# Maximum atomic spin moment, degree of spin polarisation near the Fermi level and density of states near the Fermi level across crystals that contain tellurium

The maximum atomic spin moment, degree of spin polarisation near the Fermi level and density of states near the Fermi level below were calculated for 6 crystals that contain tellurium with optB88-vdW, using SIESTA 5.4.2. The geometries used here were relaxed with rev-vdW-DF2 beforehand. The mean atomic mass follows from the formula alone and was not calculated.

| crystal | max. spin moment of an atom (μB) | degree of spin polarisation (%) | mean atomic mass (u) | DOS within 0.2 eV of the Fermi level (states/eV per atom) |
|---|---|---|---|---|
| CoSb2Te4 (R-3m) | 0.526 | 14 | 116.1 | 0.6 |
| CrTe2 (P-3m1) | 2.917 | 45 | 102.4 | 0.5 |
| Cr2PtTe4Se2 (P3m1) | 3.050 | 38 | 107.5 | 0.4 |
| FeBiSbTe4 (R3m) | 3.232 | 70 | 128.1 | 0.7 |
| ReMoTe4 (P-6m2) | 0.363 | 17 | 132.1 | 0.6 |
| VWTe3Se (P3m1) | 0.978 | 47 | 116.1 | 0.3 |

On the whole, the maximum atomic spin moment is larger where the degree of spin polarisation near the Fermi level is higher. VWTe3Se and Cr2PtTe4Se2 are an exception. With 47 % against 38 %, VWTe3Se has the higher degree of spin polarisation near the Fermi level, yet its maximum atomic spin moment of 0.978 μB is smaller than the 3.050 μB of Cr2PtTe4Se2. Of all entries, FeBiSbTe4 has the largest maximum atomic spin moment (3.232 μB) and ReMoTe4 the smallest maximum atomic spin moment (0.363 μB).